I computed the longitudinal speed of sound and effective hole mass for 8 crystals of space group P-4m2 that contain phosphorus with r2SCAN, using the unnamed code, and collect the results in the following table.

| crystal | longitudinal speed of sound (km/s) | hole mass (mₑ) |
|---|---|---|
| Al3CuP2S2 | 7.133 | 0.82 |
| Al2AsP | 6.940 | 0.32 |
| Ga2AsP | 5.622 | 0.18 |
| GaInAsP | 4.966 | 0.14 |
| ZnSiP2 | 7.115 | 0.29 |
| Al3CuP2Se2 | 6.096 | 0.67 |
| In2AsP | 4.518 | 0.10 |
| ZnGeP2 | 6.154 | 0.19 |

The longitudinal speed of sound ranges from 4.518 km/s for In2AsP up to 7.133 km/s for Al3CuP2S2. Crystals with a larger effective hole mass mostly have a higher longitudinal speed of sound as well. One counterexample is Al3CuP2Se2 compared with ZnSiP2. Its effective hole mass is larger (0.67 mₑ versus 0.29 mₑ), while its longitudinal speed of sound is lower (6.096 km/s versus 7.115 km/s). I find a steady fall in the longitudinal speed of sound as one element is replaced by the next heavier one in its group: Al2AsP 6.940 km/s, Ga2AsP 5.622 km/s, In2AsP 4.518 km/s. Split into two groups, the table gives a mean longitudinal speed of sound of 5.511 km/s for the 4 crystals that contain arsenic and 6.625 km/s for all others.